### Calculated Poisson's ratio, mean nearest-neighbour distance, density and transverse speed of sound for crystals of space group P-6m2

The table lists the Poisson's ratio, mean nearest-neighbour distance, density and transverse speed of sound of 11 crystals of space group P-6m2, calculated with PBE in CP2K. Compared with measurements, PBE usually gives slightly larger volumes and therefore slightly lower densities.

| crystal | Poisson's ratio | mean nearest-neighbour distance (Å) | density (g/cm³) | transverse speed of sound (km/s) |
|---|---|---|---|---|
| LaYAl6 | 0.242 | 2.86 | 3.83 | 3.294 |
| SrScGeH | 0.264 | 2.49 | 3.99 | 2.621 |
| Y2Te2S | 0.351 | 2.91 | 4.52 | 1.877 |
| Y2Te2Se | 0.365 | 2.95 | 4.71 | 1.684 |
| ZnSiN2 | 0.354 | 1.94 | 4.84 | 3.470 |
| Y2Te2O | 0.345 | 2.74 | 5.33 | 1.968 |
| Ge3Pb | 0.269 | 2.56 | 6.17 | 1.997 |
| Al3Ir | 0.366 | 2.64 | 7.33 | 2.127 |
| WP2 | 0.266 | 2.28 | 8.15 | 3.174 |
| ZrHfN2 | 0.252 | 2.28 | 10.35 | 3.816 |
| WN2 | 0.229 | 1.65 | 12.22 | 4.368 |

The highest transverse speed of sound belongs to WN2, at 4.368 km/s, while Y2Te2Se has the lowest, at 1.684 km/s. Crystals with a higher transverse speed of sound mostly have a smaller mean nearest-neighbour distance.

LaYAl6 and Ge3Pb break the pattern. The transverse speed of sound is 3.294 km/s for LaYAl6 and 1.997 km/s for Ge3Pb, yet the mean nearest-neighbour distance of LaYAl6, 2.86 Å, is larger than the 2.56 Å of Ge3Pb. For Y2Te2O 1.968 km/s, Y2Te2S 1.877 km/s, Y2Te2Se 1.684 km/s, one element goes down its group from crystal to crystal, and each step lowers the transverse speed of sound. Taking the 3 crystals that contain nitrogen separately, their mean transverse speed of sound is 3.885 km/s, compared with 2.343 km/s for the remaining crystals.